The defect formation energy and maximum atomic spin moment listed here for 10 aluminium vacancies are calculated values. We obtained them with PBEsol in VASP.

| crystal | crystal structure | defect | defect formation energy (eV) | max. spin moment of an atom (μB) |
|---|---|---|---|---|
| TiAl3O6 | R3 | Al vacancy (site 3 of 3), cell of 39 atoms | 0.8 | 0.4 |
| Al5Fe3 | P4/mmm | Al vacancy (site 3 of 3), cell of 31 atoms | 2.6 | 1.2 |
| MnAl2Ni | P4/mmm | Al vacancy, cell of 31 atoms | 2.9 | 2.1 |
| AlCo | C2/m | Al vacancy, cell of 35 atoms | 3.0 | 0.7 |
| Al6CoNiRu4 | Cmmm | Al vacancy (8-fold site), cell of 35 atoms | 4.3 | 0.8 |
| AlN | wurtzite | Al vacancy, −0.5% biaxial strain in the (0001) plane, cell of 35 atoms | 6.6 | 0.4 |
| Al3Ga2InN6 | Cm | Al vacancy (site 1 of 3), cell of 35 atoms | 9.5 | 0.4 |
| ScZnAlO4 | R3m | Al vacancy, cell of 27 atoms | 11.4 | 0.3 |
| ScAlGa2O6 | R3 | Al vacancy, cell of 39 atoms | 12.1 | 0.4 |
| LaAlO3 | Imma | Al vacancy, cell of 39 atoms | 12.3 | 0.2 |

The defect formation energy ranges from 0.8 eV for the Al vacancy in TiAl3O6 to 12.3 eV for the Al vacancy in LaAlO3. Across the table, a higher defect formation energy tends to go with a smaller maximum atomic spin moment. The Al vacancy in Al6CoNiRu4 and the Al vacancy in TiAl3O6 are an example where the tendency fails: the defect formation energy of the Al vacancy in Al6CoNiRu4 is higher (4.3 eV against 0.8 eV), and still its maximum atomic spin moment, 0.8 μB, is larger than the 0.4 μB found for the Al vacancy in TiAl3O6.

Defect energies in this set are for neutral defects, with atoms exchanged with the pure elements.